**Computed minimum direct gaps: crystals of two elements**

The table lists minimum direct gaps for 11 crystals of two elements, calculated with r2SCAN in VASP. Prior to these runs, each structure was relaxed with PBE. The column of mean atomic mass needs no calculation, since the formula fixes it.

```
crystal          minimum direct gap (eV)  mean atomic mass (u)
HfO2 (C2/m)                          5.7                  70.2
Ta2O5 (I4/mmm)                       2.1                  63.1
Rb2O (R-3m)                          0.7                  62.3
WO3 (ReO3 type)                      1.8                  58.0
SnF2 (P4_12_12)                      4.2                  52.2
Rh2O3 (R-3c)                         1.1                  50.8
SnO2 (I4/m)                          2.4                  50.2
ZnO (wurtzite)                       1.2                  40.7
KCl (CsCl type)                      5.8                  37.3
Na2S (Pnma)                          2.8                  26.0
BP (wurtzite)                        2.9                  20.9
```

Of all entries, KCl has the largest minimum direct gap, at 5.8 eV, and Rb2O the smallest, at 0.7 eV. Across these crystals, the mean atomic mass says little about the minimum direct gap. For the 7 entries that contain oxygen, the mean minimum direct gap comes to 2.1 eV, compared with 3.9 eV for the rest.